Calculated data: density of states near the Fermi level and maximum atomic spin moment of 12 point defects in crystals that contain cobalt. Method: PBEsol. Program: VASP.

```
crystal,crystal structure,defect,DOS within 0.4 eV of the Fermi level (states/eV per atom),max. spin moment of an atom (μB)
Fe9CoPt2,P2/m,5.56% Mn,0.837,3.1
CoCu2,I4/mmm,5.56% Fe,0.860,2.5
CdCoO2,R-3m,25% Ga,0.670,2.5
CoO,R-3m,"H interstitial, cell of 29 atoms",0.825,2.3
FeCo2NiB2,Cm,"Cr-doped, cell of 36 atoms",1.037,1.9
CoNi9Pd2,P4/mmm,"Pd-on-Ni antisite (site 2 of 4), cell of 48 atoms",1.432,1.8
LiCo2,P6_3/mmc,"Co vacancy (site 1 of 2), cell of 35 atoms",1.002,1.7
CoNi3B2,Fmm2,16.7% Fe,0.776,1.6
Co,fcc,"Sc-doped, cell of 27 atoms",1.135,1.6
ScCo2Sn,Heusler,"Lu-doped, cell of 32 atoms",0.558,0.6
Co2AuSn,Pmmm,"12.5% In, +1% biaxial strain in the (100) plane",1.077,0.6
TaCo6W,P-6m2,"N interstitial, cell of 25 atoms",0.892,0.3
```

No clear trend connects maximum atomic spin moment with density of states near the Fermi level for these crystals. Crystals that contain nickel number 3. On average their density of states near the Fermi level is 1.082 states/eV per atom. For the remaining crystals it is 0.873 states/eV per atom.